We report calculated distance to the site's neighbours and change in volume per atom for 14 point defects in crystals that contain gallium. Calculations used PBEsol in the unnamed code.

```
crystal      crystal structure                                            defect  mean distance to neighbours (Å)  change in volume (%)
Al3Ga4Sb7                  R3m                        Ge-doped, cell of 42 atoms                           2.6998                   0.8
Sc2GaIn2N5                  Cm                         C-doped, cell of 30 atoms                           2.2581                   0.8
Ga5Ni                   I4/mcm                        Mn-doped, cell of 24 atoms                           2.5256                   0.2
GaIn2Sb3                  Imm2                        Te-doped, cell of 30 atoms                           2.8669                   1.1
Ga2S3                     P6_1                        Ge-doped, cell of 30 atoms                           2.4040                   0.9
Sc5GaN6                  P-3m1                        Ti-doped, cell of 48 atoms                           2.1487                  -1.0
Ca3Ga8                    Immm                                          6.25% Zn                           2.4550                  -0.6
Ga3B4P7                  I-4m2                                          12.5% Sn                           2.4536                   5.8
GaIn3AsN3                   Cm  8.33% S, +1% biaxial strain in the (11-20) plane                           2.4988                   3.7
Al4Ga3P7                   R3m                                          3.57% Sn                           2.5625                   1.3
GaAs               zinc blende                        Te-doped, cell of 54 atoms                           2.7585                   2.3
GaInN2                   P-4m2   25% Eu, −0.5% biaxial strain in the (001) plane                           2.2220                   2.4
GaN                   wurtzite                        Rh-doped, cell of 36 atoms                           2.0431                   0.9
GaInCuAgTe4                I-4                                          12.5% Hg                           2.7824                   0.4
```

No correlation between distance to the site's neighbours and change in volume per atom can be identified from these values. Distance to the site's neighbours is almost the same for Mn-doped Ga5Ni and GaIn3AsN3 with 8.33% S (2.5256 Å, 2.4988 Å), whereas their change in volume per atom values are 0.2 % and 3.7 %. The largest distance to the site's neighbours is found for Te-doped GaIn2Sb3, the smallest distance to the site's neighbours for Rh-doped GaN. The distance to the site's neighbours averages 2.2341 Å over the 5 entries that contain nitrogen and 2.6120 Å over all other entries.